Formation energy, mean nearest-neighbour distance and density across crystals of four elements

For 10 crystals of four elements we now have formation energy, mean nearest-neighbour distance and density, calculated at the PBE level in VASP. They are all in the table.

| crystal | structure | formation energy (eV/atom) | mean nearest-neighbour distance (Å) | density (g/cm³) |
|---|---|---|---|---|
| ScAlN2O8 | C2 | -1.144 | 1.4685 | 2.84 |
| AlGa4Sb4P | Cm | -0.184 | 2.5742 | 4.88 |
| AlGa4InSb6 | P3m1 | -0.130 | 2.7133 | 5.11 |
| Hf2SiGeO8 | C222 | -2.715 | 1.8781 | 6.73 |
| Cu2PbAsP | P4mm | 0.071 | 2.5358 | 6.84 |
| BaZn3Pb2O6 | C2 | -1.442 | 2.0997 | 7.02 |
| HgPb2Te2Se | P-3m1 | -0.296 | 3.1094 | 8.34 |
| TaNbAsP | Pmm2 | -0.794 | 2.5625 | 9.39 |
| HfVWC3 | P3m1 | -0.432 | 2.1720 | 11.70 |
| Ta6AlSiC4 | P-6m2 | -0.587 | 2.2971 | 12.48 |

Cu2PbAsP comes out with the highest formation energy, 0.071 eV/atom. The lowest formation energy belongs to Hf2SiGeO8, at -2.715 eV/atom. On the whole, crystals with a higher formation energy also have a larger mean nearest-neighbour distance, though not every pair follows this. Cu2PbAsP and HgPb2Te2Se don't fit this. The formation energy of Cu2PbAsP is higher (0.071 eV/atom vs. -0.296 eV/atom), but its mean nearest-neighbour distance of 2.5358 Å is smaller than the 3.1094 Å of HgPb2Te2Se. HfVWC3 also goes against the trend when compared with TaNbAsP. It has the higher formation energy, -0.432 eV/atom to -0.794 eV/atom, and still its mean nearest-neighbour distance of 2.1720 Å is smaller than the 2.5625 Å found for TaNbAsP. On average, the formation energy is -1.767 eV/atom for the 3 crystals that contain oxygen and -0.336 eV/atom for the others.